Formation energy and maximum zone-centre phonon frequency without LO shift across a set of crystals of space group P-3m1 that contain sulfur

Using UPET at the PET-MAD-S 1.6 level, we computed the formation energy and maximum zone-centre phonon frequency without LO shift of 14 crystals of space group P-3m1 that contain sulfur. The table collects these results.

| crystal | formation energy (eV/atom) | max. phonon at Γ, no LO shift (cm⁻¹) |
|---|---|---|
| KTiS2 | -1.589 | 403.68 |
| Ba2NbSbS6 | -1.438 | 362.31 |
| Sr3SeS2 | -2.469 | 263.07 |
| CdPb2S3 | -0.704 | 260.88 |
| Cd3TeS2 | -0.598 | 255.79 |
| HgPb2S3 | -0.491 | 236.04 |
| GeSn2S3 | -0.328 | 232.97 |
| Ba3SeS2 | -2.458 | 232.55 |
| Ge3TeS2 | -0.082 | 228.45 |
| Pb3TeS2 | -0.625 | 210.98 |
| As3Se2S | 0.238 | 198.72 |
| Sb3Se2S | 0.062 | 196.62 |
| Hg3Se2S | -0.097 | 188.91 |
| Sn3TeS2 | -0.354 | 185.68 |

The maximum zone-centre phonon frequency without LO shift is highest for KTiS2, at 403.68 cm⁻¹, and lowest for Sn3TeS2, at 185.68 cm⁻¹. Crystals with a higher formation energy mostly have a lower maximum zone-centre phonon frequency without LO shift, although this is a tendency rather than a strict rule. A counterexample is found in CdPb2S3 and Ba3SeS2: -0.704 eV/atom against -2.458 eV/atom in formation energy, so CdPb2S3 has the higher formation energy, but 260.88 cm⁻¹ against 232.55 cm⁻¹ in maximum zone-centre phonon frequency without LO shift, so its maximum zone-centre phonon frequency without LO shift is higher. Along Ge3TeS2 228.45 cm⁻¹, Sn3TeS2 185.68 cm⁻¹, Pb3TeS2 210.98 cm⁻¹, where a single element is replaced by the next one down its group, the maximum zone-centre phonon frequency without LO shift does not move steadily in one direction.